### Minimum direct gap, electron affinity and ionisation energy of films with (11-20) faces

Using the unnamed code with r2SCAN+D3(BJ)-ATM, we obtained the minimum direct gap, electron affinity and ionisation energy of 7 films with (11-20) faces, listed in the table below. The crystal structures had been relaxed with r2SCAN before these calculations.

```
crystal             crystal structure    film  minimum direct gap (eV)  electron affinity (eV)  ionisation energy (eV)
TiO2(11-20)                    P6_222   9.5 Å                    3.400                   4.162                   7.560
GaInS3(11-20)                     R3c   9.5 Å                    1.502                   5.278                   6.780
ZnCdSe2(11-20)                   P3m1  12.4 Å                    1.920                   4.051                   5.971
Cd3Hg2Se2S3(11-20)                R3m   8.6 Å                    1.437                   4.464                   5.901
AlGa2AsP2(11-20)                 P3m1   3.9 Å                    2.390                   3.636                   5.870
AlGa4As5(11-20)                   R3m   8.0 Å                    1.767                   3.965                   5.306
LiNbO2(11-20)                P6_3/mmc   7.2 Å                    0.546                   2.482                   3.028
```

The electron affinity and the ionisation energy tend to move together. Where the electron affinity is larger, the ionisation energy is mostly higher too. GaInS3(11-20) and TiO2(11-20) go against this tendency. GaInS3(11-20) has the larger electron affinity (5.278 eV against 4.162 eV), yet its ionisation energy, 6.780 eV, is lower than that of TiO2(11-20), 7.560 eV. Of all entries, GaInS3(11-20) has the largest electron affinity, 5.278 eV, and LiNbO2(11-20) the smallest, 2.482 eV.